Listed here are 8 silicon interstitials with their gap between filled and empty levels and maximum shift of a host atom. The values come from calculations with PBEsol, run in the unnamed code.

| crystal | crystal structure | defect | gap between filled and empty levels (eV) | max. shift of a host atom (Å) |
|---|---|---|---|---|
| Zn2SiO4 | I-42d | Si interstitial, cell of 29 atoms | 1.1 | 1.29 |
| Si3Ge3N8 | C2 | Si interstitial, cell of 29 atoms | 1.4 | 1.08 |
| SiGeO4 | C222_1 | Si interstitial, cell of 25 atoms | 2.5 | 0.81 |
| ZnCdSi2O6 | R3 | Si interstitial, cell of 41 atoms | 0.6 | 0.53 |
| Si3Ge11 | Cm | Si interstitial, cell of 43 atoms | 0.0 | 0.23 |
| SiC | P6_3mc | Si interstitial, cell of 33 atoms | 0.0 | 0.20 |
| Si | diamond | Si interstitial, cell of 55 atoms | 0.0 | 0.11 |
| Si2Ge3Sn | I-4m2 | Si interstitial, cell of 55 atoms | 0.0 | 0.10 |

In most cases, a crystal whose gap between filled and empty levels is larger also has a larger maximum shift of a host atom. The Si interstitial in SiGeO4 runs against this tendency: its gap between filled and empty levels of 2.5 eV is larger than that of the Si interstitial in Zn2SiO4 (1.1 eV), yet its maximum shift of a host atom, 0.81 Å, is smaller than the 1.29 Å of the Si interstitial in Zn2SiO4. Split by whether they contain oxygen, the crystals give mean gaps between filled and empty levels of 1.4 eV for the 3 that do and 0.3 eV for the others.